We look at 11 films that contain phosphorus. The table gives their density of states near the Fermi level and work function. The values were calculated in GPAW 26.7.0 with PBEsol. All structures were first relaxed. This was done with PBE.

```
crystal,crystal structure,film,DOS within 0.2 eV of the Fermi level (states/eV per atom),work function (eV)
AlIn2P3(10-10),P-3m1,13.2 Å,0.266,4.6
WP2(010),Cmc2_1,16.8 Å,0.324,4.9
Ga3In3Bi4P2(001),–,"15 Å, P at the surface",0.418,5.2
HfP(001),rock salt,7.9 Å,0.446,3.8
Zr3P2S(110),–,"8 Å, P at the surface",0.551,3.9
WP(100),Pnma,8.6 Å,0.561,5.0
LiNiP(100),–,"8 Å, Li at the surface",0.581,4.4
In5As3P2(001),–,"14 Å, P at the surface",0.654,4.6
Nb2AsP(010),Imm2,8.6 Å,0.747,4.6
VP(10-10),NiAs type,13.6 Å,0.852,4.8
TaNbAsP(010),Imm2,5.1 Å,0.980,4.5
```

There is no clear connection between the work function and the density of states near the Fermi level in these data. TaNbAsP(010) has the highest density of states near the Fermi level in the table, 0.980 states/eV per atom. The lowest density of states near the Fermi level belongs to AlIn2P3(10-10), with 0.266 states/eV per atom.